**Results for crystals that contain sodium: mean nearest-neighbour distance, minimum optical phonon frequency and maximum zone-centre phonon frequency without LO shift**

Listed below are 6 crystals that contain sodium with their mean nearest-neighbour distance, minimum optical phonon frequency and maximum zone-centre phonon frequency without LO shift. All values were calculated with PBEsol+D4, using the unnamed code.

| crystal | structure | mean nearest-neighbour distance (Å) | min. optical phonon at Γ (cm⁻¹) | max. phonon at Γ, no LO shift (cm⁻¹) |
|---|---|---|---|---|
| KNa2LiO2 | I4mm | 2.1135 | 51 | 863.3 |
| KNa2AuO2 | I4mm | 2.1852 | 99 | 589.9 |
| KNa2AgO2 | I4mm | 2.1875 | 87 | 539.4 |
| Na3As | P6_3/mmc | 2.9248 | 61 | 214.5 |
| Na3Sb | P6_3/mmc | 3.0897 | 45 | 202.2 |
| Na3Bi | P6_3/mmc | 3.1495 | 33 | 187.0 |

KNa2LiO2 has the highest maximum zone-centre phonon frequency without LO shift in the table, at 863.3 cm⁻¹, and Na3Bi the lowest, at 187.0 cm⁻¹. The order by mean nearest-neighbour distance is the exact reverse of the order by maximum zone-centre phonon frequency without LO shift, without exception. Na3As 214.5 cm⁻¹, Na3Sb 202.2 cm⁻¹, Na3Bi 187.0 cm⁻¹: with one element going down the group, the maximum zone-centre phonon frequency without LO shift decreases each time. Calculations of this kind do not show whether all of these crystals can be made. Some exist only on paper.